What follows is a table of 12 crystals that contain hafnium, each given with its linear thermal expansion coefficient at 300 K and elastic constant C11. None of these figures was measured: they come from calculations with PET-OMAD-S, carried out in UPET.

```
crystal      structure  linear thermal expansion at 300 K (×10⁻⁶/K)  C11 (GPa)
LiHfPd2        Heusler                                        11.33     133.12
HfCd            P4/nmm                                        16.61     159.25
HfAu2           I4/mmm                                        11.24     177.72
HfPtSi    half-Heusler                                         7.49     217.94
Hf2TiN3          P-3m1                                         7.65     428.28
ZrHfN2           P-6m2                                         8.07     444.81
HfTaN2           P-3m1                                         7.37     450.91
Hf2NbC2N          I4mm                                         6.82     476.14
Hf2TaC3          P-3m1                                         5.84     476.15
HfTa2C3         I4/mmm                                         5.73     487.30
HfTa3C4         P4/mmm                                         5.36     494.20
HfTi3B8         P6/mmm                                         5.94     588.43
```

The highest elastic constant C11 in the table belongs to HfTi3B8 (588.43 GPa), the lowest to LiHfPd2 (133.12 GPa). Crystals with a larger linear thermal expansion coefficient at 300 K tend, on the whole, to have a lower elastic constant C11. The tendency does not hold everywhere. For ZrHfN2, the linear thermal expansion coefficient at 300 K is 8.07 ×10⁻⁶/K, above the 7.49 ×10⁻⁶/K of HfPtSi, but the elastic constant C11 of ZrHfN2, 444.81 GPa, is higher than that of HfPtSi, 217.94 GPa. Those 4 crystals that contain carbon average 483.45 GPa in elastic constant C11, while the remaining ones average 325.06 GPa. Similar linear thermal expansion coefficients at 300 K of 7.49 ×10⁻⁶/K and 7.37 ×10⁻⁶/K conceal a clear difference in elastic constant C11 between HfPtSi and HfTaN2: 217.94 GPa compared with 450.91 GPa.